This page collects the outward shift of the neighbours, density of states near the Fermi level and defect formation energy of 13 point defects in crystals that contain vanadium, as calculated with PBEsol in the unnamed plane-wave code.

\begin{tabular}{lrrrrr}
\hline
crystal & crystal structure & defect & mean outward shift of neighbours (Å) & DOS within 0.4 eV of the Fermi level (states/eV per atom) & defect formation energy (eV) \\
\hline
VO2 & P4\_2/mnm & O vacancy, cell of 23 atoms & 0.329 & 0.57 & 0.2 \\
NbV3O8 & Cmmm & O vacancy (site 2 of 3), cell of 23 atoms & 0.276 & 0.48 & 4.8 \\
ZrV2 & cubic Laves & V-on-Zr antisite, cell of 24 atoms & -0.073 & 1.76 & 0.6 \\
TiVRuC & P-3m1 & Ti vacancy, cell of 31 atoms & 0.022 & 0.71 & 5.2 \\
V3Al2WC2 & P3m1 & W-on-Al antisite (next to 6 Al and 6 V), cell of 32 atoms & 0.002 & 0.57 & 1.6 \\
VPbO3 & P4mm & O vacancy (1-fold site), cell of 29 atoms & 0.296 & 0.41 & 4.5 \\
ZrVC2 & P4/mmm & C vacancy (next to 4 V and 2 Zr), +1.5\% biaxial strain in the (001) plane, cell of 31 atoms & 0.175 & 0.39 & -1.5 \\
VCo4Ni3Si4 & Pm & Si-on-Ni antisite (site 3 of 3), cell of 24 atoms & 0.004 & 0.75 & 0.3 \\
Hf2TiVO8 & P2/m & O vacancy (next to 2 Hf and 1 V), cell of 23 atoms & 0.076 & 0.32 & 5.6 \\
V5Mo & P-3m1 & V-on-Mo antisite, cell of 36 atoms & -0.014 & 1.43 & 0.0 \\
VAlCo2 & Heusler & Co vacancy, cell of 31 atoms & -0.067 & 0.75 & 1.4 \\
Hf2V2SiGe & P4mm & Hf vacancy (13-fold site), cell of 23 atoms & -0.018 & 0.64 & 4.8 \\
V2MnFe & P4/mmm & Mn vacancy, cell of 31 atoms & -0.073 & 0.91 & 2.1 \\
\hline
\end{tabular}

Crystals with a larger outward shift of the neighbours mostly show a lower density of states near the Fermi level, with some exceptions. Comparing the O vacancy in VO2 and the O vacancy in Hf2TiVO8 shows an exception. The outward shift of the neighbours is larger for the O vacancy in VO2 (0.329 Å) than for the O vacancy in Hf2TiVO8 (0.076 Å). The density of states near the Fermi level, however, is higher for the O vacancy in VO2 (0.57 states/eV per atom) than for the O vacancy in Hf2TiVO8 (0.32 states/eV per atom). The 4 crystals that contain oxygen have a mean outward shift of the neighbours of 0.244 Å, compared with -0.005 Å for the rest. The defects carry no charge, and atoms are exchanged with the pure elements when computing their energies.